Density and volume per atom of crystals that contain antimony

We calculated the density and volume per atom of 9 crystals that contain antimony. The method was PBEsol. The program was VASP. The results are collected in the table below.

```
crystal      structure  density (g/cm³)  volume per atom (Å³)
Ga3In5Sb4P4         Pm             5.23                 27.64
NaCdSb            Pnma             5.40                 26.35
Ga3In2SbAs4         Cm             5.50                 25.96
MgIn2Sb             Cm             6.13                 25.44
Ga3SbAs2        C222_1             5.43                 24.53
AlBSb2           P-4m2             5.00                 23.34
BaFe4Sb12         Im-3             8.01                 22.20
SbP3                Pm             4.41                 20.22
GaPd2Sb         Pmn2_1             9.63                 17.43
```

Sorting the crystals by density does not sort them by volume per atom. No clear link between the two appears here. Here is the rule for density. Divide the mean atomic mass by the volume per atom. With the mass in u and the volume in Å³, multiplying by 1.6605 gives g/cm³.